Listed here are 14 antimony-doped crystals together with their substitution energy, maximum gap near the Fermi level, change in volume per atom and distance to the site's neighbours. All values were obtained from r2SCAN calculations carried out in VASP.

```
crystal,crystal structure,defect,substitution energy (eV),max. gap near the Fermi level (eV),change in volume (%),mean distance to neighbours (Å)
C,diamond,"Sb-doped, cell of 32 atoms",14.914,3.675,10.2,1.927
Mg2ZnO3,P-3m1,"Sb-doped, cell of 36 atoms",4.009,1.867,5.8,2.295
ZrSiO4,I4_1/amd,"Sb-doped, cell of 36 atoms",8.398,2.634,4.3,1.922
MnS,R-3m,"Sb-doped, cell of 28 atoms",3.759,1.016,2.6,2.759
CdS,zinc blende,"Sb-doped, cell of 32 atoms",3.310,1.372,2.3,2.683
Al5As2P3,R3m,"Sb-doped, cell of 30 atoms",1.203,1.296,1.8,2.588
Hf3N4,I-43d,"Sb-doped, cell of 28 atoms",7.758,0.452,1.7,2.386
AlN,wurtzite,"Sb-doped, cell of 72 atoms",7.340,2.485,1.7,2.235
SiGe,zinc blende,"Sb-doped, cell of 32 atoms",1.076,0.770,1.6,2.629
Si7Ge,P2_1/m,"Sb-doped, cell of 32 atoms",1.105,0.449,1.5,2.569
BP,wurtzite,"Sb-doped, cell of 72 atoms",2.708,1.172,1.4,2.163
ZnSnP2,I-42d,"Sb-doped, cell of 32 atoms",1.437,0.590,0.7,2.609
Si3Sn,P-4m2,"Sb-doped, cell of 32 atoms",0.657,0.276,-0.2,2.594
CaMg2Bi2,P-3m1,"Sb-doped, cell of 30 atoms",-0.431,1.115,-0.5,3.060
```

As a rule, though with some exceptions, the change in volume per atom is larger for crystals whose substitution energy is higher. Against this tendency, the change in volume per atom of Sb-doped Hf3N4 is smaller than that of Sb-doped MnS, 1.7 % as opposed to 2.6 %, even though Sb-doped Hf3N4 has the higher substitution energy of the two (7.758 eV as opposed to 3.759 eV). The comparison of Sb-doped ZnSnP2 with Sb-doped SiGe also runs against the tendency. With a substitution energy of 1.437 eV, compared with 1.076 eV for Sb-doped SiGe, Sb-doped ZnSnP2 has the higher substitution energy of the two, but its change in volume per atom is smaller: 0.7 % against 1.6 %. At 14.914 eV, Sb-doped C has the highest substitution energy in the table, and Sb-doped CaMg2Bi2, at −0.431 eV, has the lowest.

All defects considered are neutral. Their energies are given for atoms exchanged with the pure elements.